### Shear modulus, elastic constant C12 and formation energy across crystals of space group R-3m

The table below lists the shear modulus, elastic constant C12 and formation energy of 20 crystals of space group R-3m, all calculated with PET-OMAD-S in UPET.

| crystal | shear modulus (GPa) | C12 (GPa) | formation energy (eV/atom) |
|---|---|---|---|
| Sr2AlCdHg4 | 7 | 38 | −0.3790 |
| ZrSn3Te8 | 11 | 22 | −0.2640 |
| CsBiTe2 | 12 | 10 | −0.6065 |
| Na4TlBrCl4 | 13 | 12 | −1.6151 |
| Ca4Au2PbBi | 17 | 40 | −0.7437 |
| RbLaCl4 | 19 | 47 | −2.0569 |
| Zn6As3P | 20 | 61 | 0.0496 |
| Pb2NCl | 23 | 36 | −0.1124 |
| SrCa4S5 | 38 | 31 | −2.2136 |
| AuPt | 39 | 189 | 0.0355 |
| Mg8TeSe4S3 | 42 | 36 | −1.2538 |
| Y2ScGaN4 | 72 | 137 | −1.4392 |
| TiMoN2 | 118 | 201 | −1.1324 |
| B6Sb | 125 | 121 | 0.0090 |
| Ta3Al4C6 | 137 | 160 | −0.3275 |
| HfVN2 | 140 | 163 | −1.5032 |
| Sc4AlN5 | 155 | 104 | −1.9176 |
| Ti2Ta2VC5 | 172 | 149 | −0.7828 |
| Hf4VC5 | 177 | 125 | −0.8753 |
| WMoB4 | 210 | 132 | −0.4323 |

If you sort by elastic constant C12, TiMoN2 comes out on top with 201 GPa and CsBiTe2 at the bottom with 10 GPa. On the whole, shear modulus and elastic constant C12 rise together here. Where the shear modulus is higher, the elastic constant C12 is usually higher as well. Compare Sc4AlN5 with AuPt. Although Sc4AlN5 has the higher shear modulus, 155 GPa against 39 GPa, its elastic constant C12 of 104 GPa is lower than that of AuPt, 189 GPa.